This table gives calculated values of volume per atom, formation energy and net spin moment per atom for 12 crystals of space group C2/m. The calculations were done with PBE+U in VASP. Only the mean atomic mass column was not calculated in this way: it is taken from the formula.

\begin{tabular}{lrrrr}
\hline
crystal & volume per atom (Å³) & formation energy (eV/atom) & net moment per atom (μB) & mean atomic mass (u) \\
\hline
Cs2Sc2Co2O7 & 22.56 & -2.121 & 0.00 & 45.05 \\
Rb4K2Fe2O5 & 22.54 & -1.471 & 0.00 & 47.06 \\
K2Co2Sb2O7 & 19.08 & -1.662 & 0.00 & 42.43 \\
K4V2O7 & 18.53 & -2.384 & 0.00 & 28.48 \\
Gd4Ni3C5 & 15.25 & -0.280 & 2.41 & 72.09 \\
Cr3AgO6 & 14.36 & -1.798 & 0.70 & 35.99 \\
GdCu10P4 & 13.96 & -0.260 & 0.48 & 61.11 \\
Sr2Mg2CoF10 & 12.92 & -3.662 & 0.00 & 31.52 \\
Li3Mn5Tl4O12 & 12.33 & -1.602 & 0.21 & 54.38 \\
V4Cr2O11 & 11.67 & -2.218 & 0.59 & 28.46 \\
Na4Li3Mn5O12 & 10.25 & -2.033 & 0.75 & 24.14 \\
Na3CrCo2O6 & 10.00 & -1.800 & 0.25 & 27.90 \\
\hline
\end{tabular}

The highest formation energy in this table is that of GdCu10P4, -0.260 eV/atom, while the lowest is that of Sr2Mg2CoF10, -3.662 eV/atom. There is a tendency here: the higher the mean atomic mass, the higher the formation energy. It does not hold for every pair.

Not every pair follows this. The formation energy of Sr2Mg2CoF10 (-3.662 eV/atom) is lower than that of Na4Li3Mn5O12 (-2.033 eV/atom), even though Sr2Mg2CoF10 has a higher mean atomic mass, 31.52 u against 24.14 u. We see this again for Cs2Sc2Co2O7 and Cr3AgO6. Here Cs2Sc2Co2O7 has the higher mean atomic mass, 45.05 u compared with 35.99 u for Cr3AgO6. Even so, its formation energy is lower, at -2.121 eV/atom as opposed to -1.798 eV/atom.